Listed below are the effective electron mass, band gap, density and volume per atom of 13 crystals that contain oxygen, as calculated with PBE in VASP.

```
crystal        structure  electron mass (mₑ)  band gap (eV)  density (g/cm³)  volume per atom (Å³)
SiCO4                I-4               0.564           6.88            2.659                  10.8
LiZnAsO4             I-4               0.471           2.99            3.720                  13.5
BaNb2O6            P-31m               2.634           3.41            4.827                  16.0
MgZn6O7             Imm2               0.168           0.88            5.073                  12.4
MgZnIn4O8          F-43m               0.200           1.47            6.060                  13.2
ZnCdSnO4          Pmc2_1               0.167           0.54            6.350                  13.5
Y4ZrHf3O14          R-3m               0.676           3.18            6.894                  13.2
Ba4ZrHf3S2O10       P4mm               0.578           2.31            7.004                  16.6
TaPbAsO6            P312               0.524           1.49            7.258                  14.2
Zr2HfO6            P-3m1               0.911           3.39            7.613                  11.1
HfGeO4              Pmmm               0.259           1.00            7.652                  11.4
Ge2Bi2O7           Fd-3m               0.592           2.11            8.231                  12.4
LuGaO3               R-3               0.332           3.68            8.248                  11.8
```

- On the whole, a larger band gap tends to come with a larger effective electron mass.
- An exception: LuGaO3 has a band gap of 3.68 eV and Ge2Bi2O7 one of 2.11 eV, so the band gap of LuGaO3 is larger. Even so, the effective electron mass of LuGaO3 (0.332 mₑ) is smaller than that of Ge2Bi2O7 (0.592 mₑ).
- The 4 crystals that contain zinc have a mean band gap of 1.47 eV, while the others average 3.05 eV.